The band gaps of 10 crystals that contain selenium were calculated with PBE+D4 in the unnamed plane-wave code, and the results are collected in the following table. The mean atomic mass is simply obtained from the formula of each crystal, not from the calculations.

```
crystal	mean atomic mass (u)	band gap (eV)
MgSe (zinc blende)	51.64	2.7
SnSe2 (CdI2 type)	92.22	0.4
Li2Se (antifluorite)	30.95	3.0
ZnSe (rock salt)	72.18	0.0
MgSe (rock salt)	51.64	1.8
GaSe (P-6m2)	74.35	0.8
In3Se (Cu3Au type)	105.86	0.0
ZnSe (zinc blende)	72.18	1.3
SiSe2 (Ibam)	62.01	1.5
As2Se (I4_1/amd)	76.27	0.0
```

The mean atomic mass and the band gap tend to move in opposite directions: where the mean atomic mass is higher, the band gap is usually smaller. A case that runs against it is SnSe2, whose mean atomic mass of 92.22 u exceeds the 72.18 u of ZnSe (rock salt), while its band gap of 0.4 eV is larger than the value for ZnSe (rock salt), 0.0 eV.